### Computed surface energy and mean nearest-neighbour distance of films with (0001) faces

The table lists 14 films with (0001) faces with their surface energy and mean nearest-neighbour distance. We calculated these values with PBE, using GPAW.

```json
[
  {"crystal": "Te(0001)", "crystal structure": "P3_221", "film": "21.9 Å", "surface energy (J/m²)": 0.39, "mean nearest-neighbour distance (Å)": 2.86},
  {"crystal": "Li(0001)", "crystal structure": "hcp", "film": "7.6 Å", "surface energy (J/m²)": 0.52, "mean nearest-neighbour distance (Å)": 2.99},
  {"crystal": "WPb2(0001)", "crystal structure": "P6_222", "film": "7.6 Å", "surface energy (J/m²)": 0.61, "mean nearest-neighbour distance (Å)": 2.91},
  {"crystal": "La2O3(0001)", "crystal structure": "P-3m1", "film": "6.2 Å", "surface energy (J/m²)": 0.64, "mean nearest-neighbour distance (Å)": 2.44},
  {"crystal": "Al(0001)", "crystal structure": "P6_3/mmc", "film": "4.7 Å", "surface energy (J/m²)": 0.75, "mean nearest-neighbour distance (Å)": 2.84},
  {"crystal": "ZnPd3(0001)", "crystal structure": "P6_3/mmc", "film": "6.8 Å", "surface energy (J/m²)": 1.22, "mean nearest-neighbour distance (Å)": 2.73},
  {"crystal": "NbGe2(0001)", "crystal structure": "P6_222", "film": "11.4 Å", "surface energy (J/m²)": 1.75, "mean nearest-neighbour distance (Å)": 2.64},
  {"crystal": "Ti(0001)", "crystal structure": "hcp", "film": "9.2 Å", "surface energy (J/m²)": 1.96, "mean nearest-neighbour distance (Å)": 2.75},
  {"crystal": "Co(0001)", "crystal structure": "P6_3/mmc", "film": "14.1 Å", "surface energy (J/m²)": 2.10, "mean nearest-neighbour distance (Å)": 2.45},
  {"crystal": "Ir(0001)", "crystal structure": "hcp", "film": "15.6 Å", "surface energy (J/m²)": 2.16, "mean nearest-neighbour distance (Å)": 2.71},
  {"crystal": "SiO2(0001)", "crystal structure": "P3_221", "film": "9.2 Å", "surface energy (J/m²)": 2.17, "mean nearest-neighbour distance (Å)": 1.61},
  {"crystal": "Fe3Ni2(0001)", "crystal structure": "R-3m", "film": "8.2 Å", "surface energy (J/m²)": 2.23, "mean nearest-neighbour distance (Å)": 2.36},
  {"crystal": "TaSi2(0001)", "crystal structure": "P6_222", "film": "8.8 Å", "surface energy (J/m²)": 2.33, "mean nearest-neighbour distance (Å)": 2.60},
  {"crystal": "WMo3(0001)", "crystal structure": "R-3m", "film": "4.6 Å", "surface energy (J/m²)": 3.11, "mean nearest-neighbour distance (Å)": 2.48}
]
```

We observe an inverse trend between the mean nearest-neighbour distance and the surface energy. Exceptions may occur. Ir(0001) and La2O3(0001) form an exception. Ir(0001) leads in mean nearest-neighbour distance, with 2.71 Å against 2.44 Å. Its surface energy is higher nonetheless, with 2.16 J/m² against 0.64 J/m².

Li(0001) has the largest mean nearest-neighbour distance in the table, at 2.99 Å. SiO2(0001) has the smallest, at 1.61 Å. La2O3(0001) and WMo3(0001) have nearly the same mean nearest-neighbour distance, at 2.44 Å and 2.48 Å. Their surface energies differ clearly, at 0.64 J/m² and 3.11 J/m².